The table lists the maximum atomic spin moment and maximum gap near the Fermi level of 12 point defects in crystals that contain oxygen, as calculated with LDA in Quantum ESPRESSO. The structures entering these calculations were taken from an earlier relaxation with r2SCAN.

| crystal | crystal structure | defect | max. spin moment of an atom (μB) | max. gap near the Fermi level (eV) |
|---|---|---|---|---|
| SrSiO3 | C2/c | Sb-doped, cell of 30 atoms | 0.24 | 2.1 |
| BeO | wurtzite | 6.25% P | 0.23 | 4.3 |
| LiBO2 | P2_1/c | Cl-doped, cell of 32 atoms | 0.11 | 2.7 |
| Ta2O5 | Pmmn | 25% Al | 0.83 | 1.2 |
| SiGeN2O | Cc | 16.7% Ga | 0.12 | 3.5 |
| Ba2SrWO6 | R-3 | W-on-Ba antisite, cell of 30 atoms | 0.78 | 1.3 |
| Ba2ZrSnO6 | P4/mmm | 8.33% N | 0.60 | 2.4 |
| ZrGeO4 | I4_1/a | Ta-doped, cell of 24 atoms | 0.38 | 3.5 |
| LiO | P6_3/mmc | Be-doped, cell of 32 atoms | 0.32 | 1.8 |
| Ba2LaTaO6 | R-3 | Mo-doped, cell of 40 atoms | 0.44 | 2.5 |
| MgMoO4 | C2/m | In-doped, cell of 24 atoms | 0.14 | 3.4 |
| SiO2 | P3_221 | 11.1% Sb | 0.20 | 3.5 |

On the whole, a larger maximum gap near the Fermi level goes together with a smaller maximum atomic spin moment in this table. An exception is found in BeO with 6.25% P and Cl-doped LiBO2: although the maximum gap near the Fermi level of BeO with 6.25% P is larger (4.3 eV against 2.7 eV), its maximum atomic spin moment is larger than that of Cl-doped LiBO2 (0.23 μB against 0.11 μB). Among these crystals, the maximum gap near the Fermi level of BeO with 6.25% P is the largest, at 4.3 eV. That of Ta2O5 with 25% Al is the smallest, at 1.2 eV.